### Exercise: densities of states near the Fermi level of crystals that contain tantalum

This exercise uses calculated data for 6 crystals that contain tantalum. The table gives densities of states near the Fermi level, obtained with RPBE in Elk 10.4.9. All crystal structures had been optimized with PBE before the calculations. One column is not a calculated result. The mean atomic mass follows from the formula of each crystal.

| crystal | structure | mean atomic mass (u) | DOS within 0.2 eV of the Fermi level (states/eV per atom) |
|---|---|---|---|
| TaNbC2 | R-3m | 74 | 0.349 |
| TaWC2 | R-3m | 97 | 0.379 |
| TaMoN2 | P-6m2 | 76 | 0.407 |
| TaC | P6_3/mmc | 96 | 0.423 |
| TaAl | R-3m | 104 | 0.639 |
| Ta6PdPt | P4/mmm | 173 | 0.957 |

The mean atomic mass and the density of states near the Fermi level go roughly hand in hand here. A higher mean atomic mass generally comes with a higher density of states near the Fermi level. An example against the trend is TaWC2 compared with TaMoN2. With 97 u against 76 u, TaWC2 has the higher mean atomic mass. Its density of states near the Fermi level, however, is lower: 0.379 states/eV per atom against 0.407 states/eV per atom. Split the table into two groups. The 3 crystals that contain carbon have a mean density of states near the Fermi level of 0.384 states/eV per atom. The others have a mean of 0.668 states/eV per atom. For Ta6PdPt the density of states near the Fermi level is 0.957 states/eV per atom, the highest value in the table. For TaNbC2 it is 0.349 states/eV per atom, the lowest value.